Each row is one of 8 crystals that contain titanium, with its calculated volume per atom, Fermi velocity and formation energy. The method was r2SCAN+rVV10, and the program was VASP.

```
crystal                volume per atom (Å³)  mean Fermi velocity (×10⁵ m/s)  formation energy (eV/atom)
TiMo3 (Fm-3m)                          15.5                           5.726                       -0.11
TiMo2 (I4/mmm)                         15.7                           4.896                       -0.15
TiW2 (I4/mmm)                          15.9                           4.368                       -0.03
TiNbRu2 (Heusler)                      15.1                           3.452                       -0.51
TiTaRu2 (P4/mmm)                       15.0                           3.374                       -0.61
TiWGe (R3m)                            15.8                           3.279                        0.18
Ti3Ag (Cu3Au type)                     16.8                           1.627                        0.11
TiCoSi (half-Heusler)                  14.1                           1.625                       -0.55
```

Sort the rows by formation energy, and the volume per atom mostly rises along with it. Compare TiMo3 with TiMo2. The formation energy is -0.11 eV/atom for TiMo3 and -0.15 eV/atom for TiMo2. The volume per atom is 15.5 Å³ and 15.7 Å³. So TiMo3 has the higher formation energy and yet the smaller volume per atom. At the top for volume per atom stands Ti3Ag, with 16.8 Å³. At the bottom stands TiCoSi, with 14.1 Å³.